Ionisation energy, surface energy and minimum direct gap for a set of films with (001) faces

Each of the 8 films with (001) faces in the table was calculated with PBEsol using Quantum ESPRESSO 7.5, and the columns give their ionisation energy, surface energy and minimum direct gap.

| crystal | crystal structure | film | ionisation energy (eV) | surface energy (J/m²) | minimum direct gap (eV) |
|---|---|---|---|---|---|
| HfGeO4(001) | I4_1/a | 5.2 Å | 7.4 | 1.10 | 3.72 |
| LaNbO4(001) | I4_1/a | 5.7 Å | 6.8 | 0.70 | 4.20 |
| ZrO2(001) | Pnma | 6.5 Å | 6.7 | 1.09 | 3.72 |
| K4NaCl5(001) | I4/m | 12.3 Å | 6.3 | 0.13 | 4.98 |
| TaAgS3(001) | Pnma | 12.3 Å | 5.7 | 0.18 | 0.39 |
| Sc3Ga2N5(001) | C2/m | 14.8 Å | 5.3 | 1.91 | 1.07 |
| LiScO2(001) | P4_12_12 | 4.9 Å | 4.9 | 1.27 | 3.25 |
| CaMgSi(001) | Pnma | 8.2 Å | 2.7 | 0.93 | 0.21 |

Crystals with a higher ionisation energy tend to have a larger minimum direct gap as well, although the trend is not without exceptions. An exception is found in HfGeO4(001) and K4NaCl5(001), where the crystal with the higher ionisation energy, HfGeO4(001) (7.4 eV against 6.3 eV), has the smaller minimum direct gap, 3.72 eV against 4.98 eV. Averaged over the 4 crystals that contain oxygen, the ionisation energy is 6.5 eV. For the remaining crystals the mean is 5.0 eV.